**Shear modulus, density and elastic constant C11 for crystals that contain rubidium**

For 11 crystals that contain rubidium, the table shows shear modulus, density and elastic constant C11. These are results of PET-OMat-S+D3(BJ) calculations run in UPET.

| crystal | shear modulus (GPa) | density (g/cm³) | C11 (GPa) |
|---|---|---|---|
| Rb2SnBr6 (Fm-3m) | 6.7 | 4.2 | 20 |
| CsRbMnH6 (F-43m) | 5.5 | 2.8 | 22 |
| RbKIBr (P4/mmm) | 6.4 | 3.2 | 22 |
| Rb4CdAsP (R3m) | 6.3 | 3.3 | 25 |
| CsRbMgSe2 (P-4m2) | 9.7 | 3.8 | 35 |
| Rb2ICl (P4/mmm) | 7.6 | 3.8 | 37 |
| CsRbCa2I6 (P4/mmm) | 9.1 | 3.9 | 39 |
| CsRbSn2I6 (P4/mmm) | 7.6 | 4.3 | 43 |
| RbMgSb (P4/nmm) | 13.5 | 3.9 | 52 |
| RbCdP (P4/nmm) | 17.1 | 4.7 | 64 |
| RbMnF3 (cubic perovskite) | 30.3 | 4.2 | 110 |

Crystals with a higher shear modulus mostly have a higher elastic constant C11 as well. CsRbMgSe2 goes against this. Its shear modulus is higher than that of CsRbSn2I6 (9.7 GPa against 7.6 GPa), yet its elastic constant C11 is lower (35 GPa against 43 GPa). At the top of the range in elastic constant C11 stands RbMnF3, with 110 GPa. At the bottom stands Rb2SnBr6, with 20 GPa.